The minimum direct gap and elastic constant C11 of crystals that contain arsenic

For 9 crystals that contain arsenic, the table gives the minimum direct gap and elastic constant C11 as LDA calculations in CP2K yield them.

| crystal | structure | minimum direct gap (eV) | C11 (GPa) |
|---|---|---|---|
| Ga3AsP2 | P3m1 | 1.2 | 163 |
| Al2AsP | P-4m2 | 1.4 | 152 |
| Al2GaAs2P | P3m1 | 1.4 | 149 |
| AlAs | Pa-3 | 0.4 | 131 |
| AlIn2AsP2 | P3m1 | 0.6 | 125 |
| Al2SbAs | P-4m2 | 0.8 | 120 |
| AlAs | zinc blende | 2.1 | 113 |
| CuAsPCl | P3m1 | 0.6 | 105 |
| Na3AsS4 | I-43m | 1.1 | 57 |

Knowing the minimum direct gap of a crystal here tells little about its elastic constant C11. Of all entries, AlAs (zinc blende) shows the largest minimum direct gap (2.1 eV), while AlAs (Pa-3) shows the smallest (0.4 eV).